Mean nearest-neighbour distance, formation energy, effective electron mass and density for a set of crystals that contain aluminium

The following table covers 15 crystals that contain aluminium. The mean nearest-neighbour distance, formation energy, effective electron mass and density given there were calculated in the unnamed plane-wave code with r2SCAN.

```
crystal	structure	mean nearest-neighbour distance (Å)	formation energy (eV/atom)	electron mass (mₑ)	density (g/cm³)
NaLiAl2O4	C222_1	1.84	-2.87	0.5	2.669
Al2AsP	F-43m	2.40	-0.68	0.3	3.060
ScAlN2	Pna2_1	1.93	-1.74	1.3	3.423
AlGaIn2S6	Cm	2.39	-0.86	0.2	4.066
AlN	rock salt	2.02	-1.46	0.4	4.131
AlGa10InAs2P10	P1	2.32	-0.34	0.3	4.218
AlGaAg2S4	I-4	2.34	-0.79	0.2	4.281
AlGa3SbAsP2	Amm2	2.42	-0.45	0.2	4.490
Al6Ag2As3PTe4	Fmm2	2.53	-0.51	0.4	4.525
Al2GaB3As6	P3m1	2.20	-0.09	0.2	4.616
Y7AlN8	Cm	2.16	-1.74	0.5	4.832
Al2GaInSb4	Pmm2	2.68	-0.24	0.1	4.919
TiAl2Ru	F-43m	2.65	-0.64	0.4	5.888
Al2GaAg3O6	C2/m	1.97	-1.93	0.5	6.639
HfAl2PbO6	R32	1.97	-2.78	0.9	8.527
```

The mean nearest-neighbour distance ranges from 1.84 Å for NaLiAl2O4 to 2.68 Å for Al2GaInSb4. There is a general tendency for the formation energy to be higher where the mean nearest-neighbour distance is larger. An exception can be seen in TiAl2Ru, whose mean nearest-neighbour distance (2.65 Å) is larger than that of Al2GaB3As6 (2.20 Å), while its formation energy (-0.64 eV/atom) is lower than that of Al2GaB3As6 (-0.09 eV/atom).